In this experiment 8 crystals of space group I4/mcm that contain silicon were calculated with PBE+U in VASP 6.6.1, and their net spin moment per atom, formation energy and lattice parameter a are set out below. Unlike the other quantities, the mean atomic mass requires no calculation beyond the formula.

```
crystal      net moment per atom (μB)  formation energy (eV/atom)  a (Å)  mean atomic mass (u)
Gd3In4Si                        0.004                       -0.47   8.37                 119.9
EuNi5Ru4Si4                     0.488                       -0.37   8.19                  68.7
EuCu9Si4                        0.504                       -0.23   8.16                  59.7
GdNi9Si4                        0.515                       -0.58   7.79                  57.0
EuCo9Si4                        0.145                       -0.41   7.74                  56.8
GdCo9Si4                        0.144                       -0.48   7.71                  57.1
Ca4GdSiGe2                      0.000                       -0.55   7.68                  61.4
EuSi2B2                         0.000                       -0.04   6.67                  46.0
```

- EuSi2B2 shows the highest formation energy in the table (-0.04 eV/atom), GdNi9Si4 the lowest (-0.58 eV/atom).
- As far as this table goes, the formation energy does not follow the mean atomic mass in any clear way.
- The 4 crystals that contain gadolinium have a mean formation energy of -0.52 eV/atom, the remainder one of -0.26 eV/atom.